Below you'll find 8 elemental crystals with their density of states near the Fermi level, volume per atom, Fermi velocity and density. These are calculated values. The method was PBE+D3, run in GPAW.

| crystal | structure | DOS within 0.2 eV of the Fermi level (states/eV per atom) | volume per atom (Å³) | mean Fermi velocity (×10⁵ m/s) | density (g/cm³) |
|---|---|---|---|---|---|
| In | P6/mmm | 0.53 | 26.666 | 10.788 | 7.150 |
| Si | I4_1/amd | 0.35 | 15.162 | 12.606 | 3.076 |
| Cd | P6/mmm | 0.37 | 22.308 | 13.274 | 8.368 |
| Cd | hcp | 0.24 | 21.497 | 13.312 | 8.683 |
| In | hcp | 0.48 | 26.474 | 13.759 | 7.202 |
| In | I4/mmm | 0.44 | 26.312 | 15.037 | 7.246 |
| Se | Pm-3m | 0.50 | 22.122 | 15.895 | 5.928 |
| Ga | fcc | 0.38 | 18.262 | 16.370 | 6.340 |

The highest Fermi velocity belongs to Ga, with 16.370 ×10⁵ m/s. The lowest belongs to In (P6/mmm), with 10.788 ×10⁵ m/s. There is no clear link between volume per atom and Fermi velocity among these crystals. In (P6/mmm) and In (I4/mmm) have nearly the same volume per atom, 26.666 Å³ and 26.312 Å³. Their Fermi velocity differs clearly, 10.788 ×10⁵ m/s against 15.037 ×10⁵ m/s.